## Values of maximum atomic spin moment and volume per atom for crystals that contain cobalt

The maximum atomic spin moment and volume per atom shown here for 12 crystals that contain cobalt come from HSE06 calculations run in the unnamed code.

```
crystal,structure,max. spin moment of an atom (μB),volume per atom (Å³)
FeCoNi4Pt3,Cm,3.628,13.1
BaCoF6,R-3m,3.614,14.3
CoNiPt4,P4/nmm,2.439,14.3
CoNi3,Cu3Au type,2.144,11.1
Co2As2O7,C2/m,2.734,12.0
HfCo,CsCl type,1.698,16.5
Hf3VCo4,Im-3m,1.693,15.5
FeCo2Ge,Heusler,3.309,11.7
BaSrCo4O6,C2/m,0.930,14.0
Co2NiPt5,I4/mmm,2.468,14.2
Co3InN,Pm-3m,1.194,11.1
HfV3Co4,Im-3m,1.695,13.4
```

Sorting by maximum atomic spin moment doesn't bring the volume per atom into any clear order here. FeCoNi4Pt3 comes out on top for maximum atomic spin moment with 3.628 μB, while BaSrCo4O6 sits at the bottom with 0.930 μB. For the 3 crystals that contain hafnium, the mean maximum atomic spin moment comes to 1.695 μB. The remaining crystals average 2.496 μB.